Calculated band gap, effective hole mass and mean nearest-neighbour distance for crystals that contain lithium

We calculated the band gap, effective hole mass and mean nearest-neighbour distance of 7 crystals that contain lithium with PBE, using VASP. The results are listed below.

```
crystal	band gap (eV)	hole mass (mₑ)	mean nearest-neighbour distance (Å)
NaLiNb2O6 (R32)	2.3	2.46	2.0349
LiAlF4 (R-3m)	6.4	2.45	1.9595
NaLiC2 (Imm2)	3.5	2.09	1.8222
LiZrTiBiO6 (Cm)	3.0	1.86	1.9534
Li6PbO5 (I4mm)	1.6	1.63	1.9720
LiAlC (P6_3/mmc)	1.8	0.61	2.1957
LiIn2CuS4 (I-4)	0.8	0.48	2.3916
```

There is a tendency for the band gap to be smaller when the mean nearest-neighbour distance is larger. NaLiNb2O6 and Li6PbO5 go against this tendency. NaLiNb2O6 has the larger mean nearest-neighbour distance (2.0349 Å against 1.9720 Å), yet its band gap is larger: 2.3 eV against 1.6 eV. The band gap is largest for LiAlF4, at 6.4 eV, and smallest for LiIn2CuS4, at 0.8 eV. With a mean nearest-neighbour distance of 1.9595 Å for LiAlF4 and 1.9720 Å for Li6PbO5, the two are close, yet their band gaps differ: 6.4 eV against 1.6 eV.